## Table of films that contain platinum with work function, mean nearest-neighbour distance and surface energy

This table covers 13 films that contain platinum. For each crystal it gives the work function, mean nearest-neighbour distance and surface energy. The values come from calculations with PBEsol in GPAW.

| crystal | crystal structure | film | work function (eV) | mean nearest-neighbour distance (Å) | surface energy (J/m²) |
|---|---|---|---|---|---|
| PdPtGe2(010) | Pmc2_1 | 6.1 Å | 4.893 | 2.4525 | 1.8 |
| PtGe2(001) | Pnnm | 7.3 Å | 4.663 | 2.4544 | 1.2 |
| Al4CuPt(100) | I422 | 6.1 Å | 4.394 | 2.4951 | 1.6 |
| Al2Pt(111) | antifluorite | 10.2 Å | 4.263 | 2.5150 | 1.3 |
| PtGe4(101) | P4/nbm | 7.6 Å | 4.400 | 2.5163 | 0.7 |
| Ga3Pt2(0001) | P-3m1 | 15.7 Å | 4.460 | 2.5586 | 1.3 |
| PtTe(10-11) | R-3m | 13.5 Å | 4.815 | 2.5672 | 0.9 |
| AlPt(110) | CsCl type | 6.5 Å | 4.836 | 2.6001 | 1.2 |
| SrPtGe3(100) | I4mm | 9.0 Å | 4.020 | 2.6303 | 0.9 |
| PtRu(110) | P4/mmm | 5.7 Å | 5.241 | 2.6486 | 2.8 |
| PtPb(11-20) | NiAs type | 6.5 Å | 4.411 | 2.7471 | 0.9 |
| YPt(001) | Pnma | 11.0 Å | 3.315 | 2.8031 | 1.5 |
| PtBi2(100) | I4/mmm | 8.5 Å | 4.457 | 2.8426 | 0.7 |

Compare the work function with the surface energy. No clear pattern appears. PtRu(110) has the largest work function, with 5.241 eV. YPt(001) has the smallest, with 3.315 eV.